A table of formation energy and volume per atom for crystals that contain aluminium

The table lists the calculated formation energy and volume per atom of 10 crystals that contain aluminium, obtained at the PBE level with SIESTA 5.4.2.

```
crystal,structure,formation energy (eV/atom),volume per atom (Å³)
Ba2NbAlO6,Fm-3m,-3.026,13.065
Cs2AlInBr2Cl4,I4/mmm,-1.825,32.947
AlGa2P3,Cmc2_1,-0.484,21.235
Al8CoCuRu2,P4/mmm,-0.384,16.552
AlP,rock salt,-0.365,16.466
AlIn2P3,P3m1,-0.340,24.772
TiTaNbAl5,P4/mmm,-0.338,16.437
AlIn3Sb2As2,Pm,-0.207,31.554
AlAgAu,R3m,-0.140,17.457
AlAgPt2Mo12,P2/m,0.004,15.775
```

No clear link between the formation energy and the volume per atom emerged from these values. Among the 3 crystals that contain indium, the volume per atom averaged 29.758 Å³, against 16.712 Å³ among the rest.